# Results for films with (11-20) faces, density of states near the Fermi level and work function

The table below lists the density of states near the Fermi level and work function of 9 films with (11-20) faces, all calculated with optB88-vdW in VASP. These calculations start from structures that had already been relaxed with PBE.

| crystal | crystal structure | film | DOS within 0.2 eV of the Fermi level (states/eV per atom) | work function (eV) |
|---|---|---|---|---|
| BaHfBiSb(11-20) | R3m | 6.6 Å | 0.86 | 3.6 |
| Ti2CN(11-20) | P-3m1 | 9.0 Å | 0.61 | 3.8 |
| TaNbC(11-20) | P3m1 | 6.3 Å | 0.96 | 3.8 |
| TiTaAlC(11-20) | R3m | 9.2 Å | 0.53 | 3.9 |
| CaYAl4Si4(11-20) | – | 8 Å, Y at the surface | 0.50 | 4.1 |
| TaNbN2(11-20) | P-6m2 | 8.9 Å | 0.37 | 4.3 |
| Bi(11-20) | R-3m | 13.7 Å | 0.29 | 4.3 |
| AlNi(11-20) | R-3m | 8.2 Å | 0.58 | 4.5 |
| Ge3C(11-20) | P3m1 | 3.6 Å | 0.18 | 4.5 |

On the whole, a larger work function goes along with a lower density of states near the Fermi level in this set. The trend breaks for AlNi(11-20) relative to CaYAl4Si4(11-20), where a larger work function (4.5 eV rather than 4.1 eV) comes with a density of states near the Fermi level that is higher, namely 0.58 states/eV per atom rather than 0.50 states/eV per atom.